**Computed electronic permittivity, Debye temperature and effective hole mass for crystals that contain aluminium**

The table below lists the electronic permittivity, Debye temperature and effective hole mass of 14 crystals that contain aluminium, all calculated with PBEsol in VASP.

| crystal | electronic relative permittivity | elastic Debye temperature (K) | hole mass (mₑ) |
|---|---|---|---|
| Al3GaAs2P2 (Pm) | 9.63 | 421.3 | 0.256 |
| Al5As4P (I-4) | 9.29 | 403.1 | 0.257 |
| Sc5AlN6 (R32) | 7.38 | 635.1 | 0.377 |
| AlGaSe3 (Cc) | 7.47 | 248.4 | 0.401 |
| YAl2GaN4 (C2/m) | 7.68 | 724.9 | 0.445 |
| Al2Ag2SeS3 (C2) | 6.41 | 258.6 | 0.550 |
| Mg2AlCuSe4 (I-42m) | 6.27 | 258.2 | 0.600 |
| MgAl2Se4 (spinel) | 6.95 | 303.1 | 0.616 |
| Al2MoO6 (P-31m) | 6.41 | 917.1 | 0.765 |
| ScAl2InS6 (R3) | 8.38 | 416.7 | 1.002 |
| MgAl4CdO8 (F-43m) | 3.40 | 664.7 | 1.066 |
| YbYAl2O6 (P-3m1) | 3.81 | 577.1 | 1.129 |
| AlBO3 (R-3c) | 3.25 | 1044.3 | 1.250 |
| NbAlO4 (Pbcn) | 5.52 | 741.0 | 1.436 |

Crystals with a larger effective hole mass tend to have a lower electronic permittivity, though not necessarily without exceptions. The trend does not hold for ScAl2InS6 and Al2Ag2SeS3. Although the effective hole mass of ScAl2InS6 is larger (1.002 mₑ versus 0.550 mₑ), its electronic permittivity (8.38) is higher than that of Al2Ag2SeS3 (6.41). Looking at the effective hole mass, the largest value belongs to NbAlO4 (1.436 mₑ) and the smallest to Al3GaAs2P2 (0.256 mₑ).